PBE calculations in VASP 6.6.1 supplied the volume per atom and density of the 21 crystals that contain aluminium in the following table. Mean atomic masses were obtained from the formulae rather than computed.

```
crystal,volume per atom (Å³),density (g/cm³),mean atomic mass (u)
EuAlIr (P4/mmm),27.86,7.4,123.7
Al2Au (P6/mmm),18.19,7.6,83.6
AlRu3 (Fm-3m),13.99,9.8,82.5
AlSe3 (I4/mmm),25.93,4.2,66.0
YbAl3 (Cu3Au type),18.91,5.6,63.5
GaAlAs2 (P-4m2),23.65,4.3,61.6
Al3Ga2As5 (P1),23.65,4.2,59.5
Al2Rh (P4_2/nmc),16.33,5.3,52.3
AlCu2 (P-6m2),13.24,6.4,51.4
TaAlO3 (P6_3/mmc),10.51,8.1,51.2
KAl2As2 (P-6m2),27.26,3.0,48.6
AlGa3N2 (P6/mmm),25.25,2.9,44.0
SrAlO (P6_3mc),17.88,4.0,43.5
AlNi (R-3m),12.61,5.6,42.8
Zr2AlN3 (P3m1),13.87,5.0,41.9
Y2AlN3 (P321),14.44,4.7,41.1
Al2Co (I4_1/amd),15.36,4.1,37.6
Al2GaP3 (I-4m2),20.88,2.9,36.1
Al5As (Cmmm),17.92,3.2,35.0
Al2P (rutile),20.42,2.3,28.3
AlHF2 (P-3m1),8.88,3.1,16.5
```

Sorting the table by mean atomic mass shows the density increasing for the most part. The tendency fails for AlSe3 relative to TaAlO3: the mean atomic mass is higher for AlSe3 (66.0 u, as against 51.2 u), whereas the density is lower (4.2 g/cm³, as against 8.1 g/cm³).

The volume per atom of AlSe3 is 25.93 Å³, while that of TaAlO3 is 10.51 Å³. This difference outweighs the heavier atoms of AlSe3 and makes it the less dense crystal. The same holds for Al3Ga2As5 relative to AlNi. Its mean atomic mass is higher (59.5 u against 42.8 u), while its density is lower (4.2 g/cm³ against 5.6 g/cm³). Because the atoms of Al3Ga2As5 take up more room than those of AlNi, at 23.65 Å³ compared with 12.61 Å³, Al3Ga2As5 is the less dense of the two in spite of its heavier atoms. No crystal in the table exceeds AlRu3 in density (9.8 g/cm³), and none falls below Al2P (2.3 g/cm³).